For 8 crystals of space group C2/m, the shear modulus and effective electron mass were calculated with PBEsol in the unnamed code and are given in the table.

| crystal | shear modulus (GPa) | electron mass (mₑ) |
|---|---|---|
| AlGa2Ag3O6 | 54.14 | 0.38 |
| Ca2LaTaO6 | 52.30 | 0.78 |
| SiGe4SnN8 | 160.30 | 0.22 |
| CaMgSe2 | 12.47 | 0.23 |
| Li3InCo2O6 | 57.09 | 1.75 |
| Ru3OsAs8 | 118.32 | 0.73 |
| GdGa3O6 | 59.33 | 0.30 |
| BaSrCd4P4 | 35.59 | 0.09 |

SiGe4SnN8 has the highest shear modulus of the table, 160.30 GPa, and CaMgSe2 the lowest, 12.47 GPa. The shear modulus and the effective electron mass do not appear to be related in any clear way here.